For 12 point defects in crystals that contain iron, the maximum shift of a host atom and outward shift of the neighbours were calculated with EAM using LAMMPS 22 Jul 2025, and the results are given below.

```
crystal    crystal structure                                                                 defect  max. shift of a host atom (Å)  mean outward shift of neighbours (Å)
Fe7Ni                   Cmmm                                    Fe-on-Ni antisite, cell of 32 atoms                          0.018                                  0.02
FeCo3                 P4/mmm                                    Co-on-Fe antisite, cell of 32 atoms                          0.003                                  0.00
FeCoNi6               P4/mmm            Co-on-Ni antisite (next to 4 Fe and 8 Ni), cell of 32 atoms                          0.001                                  0.00
Fe7Co6Ni                P2/m                      Co-on-Fe antisite (site 3 of 4), cell of 28 atoms                          0.008                                  0.00
FeNi                    R-3m                                    Ni-on-Fe antisite, cell of 32 atoms                          0.024                                 −0.01
Fe6PdPt               P4/mmm                   Fe vacancy (next to 8 Fe and 4 Pd), cell of 31 atoms                          0.094                                 −0.02
Fe4CoNi3                Cmmm             Ni vacancy (next to 2 Co, 8 Fe and 2 Ni), cell of 31 atoms                          0.032                                 −0.03
FeNiPt2               P4/mmm                                           Fe vacancy, cell of 31 atoms                          0.087                                 −0.03
Fe2Ni3Pt3               Pmm2                             Fe vacancy (site 2 of 2), cell of 31 atoms                          0.223                                 −0.04
Fe3Ni5Pt4               Cmmm                                           Pt vacancy, cell of 23 atoms                          0.107                                 −0.06
Fe7Co                 I4/mmm  Co vacancy, −2.4% biaxial strain in the (001) plane, cell of 31 atoms                          0.063                                 −0.06
Fe6CoPt               P4/mmm                                           Co vacancy, cell of 31 atoms                          0.068                                 −0.07
```

The maximum shift of a host atom and the outward shift of the neighbours tend to move in opposite directions: a larger maximum shift of a host atom usually goes with a smaller outward shift of the neighbours. Compared with the Co vacancy in Fe7Co, the Fe vacancy in Fe6PdPt has a larger maximum shift of a host atom (0.094 Å against 0.063 Å) but a larger outward shift of the neighbours (−0.02 Å against −0.06 Å), which runs against the trend. Another exception is found for the Fe vacancy in Fe2Ni3Pt3. With 0.223 Å, its maximum shift of a host atom is larger than the 0.068 Å of the Co vacancy in Fe6CoPt, but its outward shift of the neighbours (−0.04 Å) is larger than that of the Co vacancy in Fe6CoPt (−0.07 Å). Taking the 5 crystals that contain platinum separately, their mean outward shift of the neighbours is −0.04 Å, compared with −0.01 Å for the remaining crystals. The largest outward shift of the neighbours belongs to the Fe-on-Ni antisite in Fe7Ni, at 0.02 Å, while the Co vacancy in Fe6CoPt has the smallest, at −0.07 Å.